Calculated work function, density of states near the Fermi level and surface energy of films with (100) faces that contain silver

This section reports work function, density of states near the Fermi level and surface energy of 7 films with (100) faces that contain silver, computed with PBEsol in GPAW 26.7.0.

```
crystal          crystal structure    film  work function (eV)  DOS within 0.2 eV of the Fermi level (states/eV per atom)  surface energy (J/m²)
Ti2AlCo4Ag(100)               Cmmm   6.0 Å                 4.6                                                        0.7                    2.5
CoAg2Sn(100)                P4/nmm   8.2 Å                 4.5                                                        0.9                    1.3
CuAgSn(100)                 I4/mmm   4.1 Å                 4.3                                                        0.5                    0.9
Al4Ag(100)                    C2/m   8.2 Å                 4.2                                                        0.3                    1.0
SrAg2As2(100)               P4/nmm  11.0 Å                 4.1                                                        0.3                    0.8
CaNiAgP2(100)                I-4m2   6.1 Å                 4.1                                                        0.4                    1.0
Hf4CuAg(100)                  C2/m  22.7 Å                 4.0                                                        1.0                    2.8
```

There is a tendency for the surface energy to be higher in crystals whose density of states near the Fermi level is higher, with some exceptions. A counterexample is CuAgSn(100) against Al4Ag(100): its density of states near the Fermi level is higher (0.5 states/eV per atom against 0.3 states/eV per atom), but its surface energy of 0.9 J/m² is lower than the 1.0 J/m² of Al4Ag(100).